Calculations with r2SCAN in VASP give the formation energy and minimum direct gap of the 8 crystals of space group P-62m collected in the table.

| crystal | formation energy (eV/atom) | minimum direct gap (eV) |
|---|---|---|
| K5CuS3 | -1.002 | 0.9 |
| Li5AgTe3 | -0.796 | 1.0 |
| Na5AgTe3 | -0.813 | 1.2 |
| Rb5AgTe3 | -0.952 | 1.5 |
| K5AgTe3 | -0.950 | 1.6 |
| CaLiP | -1.194 | 1.8 |
| K5LiS3 | -1.167 | 2.1 |
| Zn2SnF6 | -2.405 | 3.8 |

On the whole, the formation energy is lower where the minimum direct gap is larger, though the tendency is not without exceptions. The tendency has exceptions. One is Na5AgTe3, which has a larger minimum direct gap than K5CuS3 (1.2 eV against 0.9 eV) but a formation energy of -0.813 eV/atom, higher than the -1.002 eV/atom of K5CuS3. Along Li5AgTe3 1.0 eV, Na5AgTe3 1.2 eV, K5AgTe3 1.6 eV, Rb5AgTe3 1.5 eV, where one element moves down its group while the rest stay the same, the minimum direct gap follows no consistent direction. The mean minimum direct gap is 1.3 eV for the 4 crystals that contain tellurium and 2.1 eV for the rest of the table. No crystal in the table exceeds Zn2SnF6 in minimum direct gap, which reaches 3.8 eV there, and none falls below K5CuS3, at 0.9 eV.